### On the mean nearest-neighbour distance, shear modulus and bulk modulus of crystals that contain oxygen

The table lists the mean nearest-neighbour distance, shear modulus and bulk modulus of 11 crystals that contain oxygen, calculated with MACE-MPA-0+D3(BJ) in MACE 0.3.16.

```
crystal,structure,mean nearest-neighbour distance (Å),shear modulus (GPa),bulk modulus (GPa)
Ba2I2O,Cmmm,3.03,9.52,19.0
La4N2O3,Pnnm,2.40,28.73,90.1
Sc4Al2GaInO12,R3,1.96,89.00,180.9
Zn3Al2GaTl3O12,Cm,1.97,46.09,150.2
LuV2BiO8,I-4,1.86,53.69,146.0
KLaSn2O6,P4/mmm,2.19,85.72,158.3
Lu4S5O,C2,2.44,29.70,88.2
YBiS2O,P4/nmm,2.48,32.83,76.0
Lu2GaInO6,P-6m2,2.06,66.18,163.3
Ba2SrSn3O9,Cmmm,2.23,86.39,141.8
SrCaHf2O6,P4/mmm,2.22,90.63,173.2
```

The mean nearest-neighbour distance ranges from 1.86 Å for LuV2BiO8 to 3.03 Å for Ba2I2O. The bulk modulus and the mean nearest-neighbour distance mostly move in opposite directions: crystals with a higher bulk modulus usually show a smaller mean nearest-neighbour distance. SrCaHf2O6 and LuV2BiO8 depart from this pattern. The bulk modulus is higher for SrCaHf2O6 (173.2 GPa) than for LuV2BiO8 (146.0 GPa), yet the mean nearest-neighbour distance of SrCaHf2O6, at 2.22 Å, is larger than the 1.86 Å found for LuV2BiO8.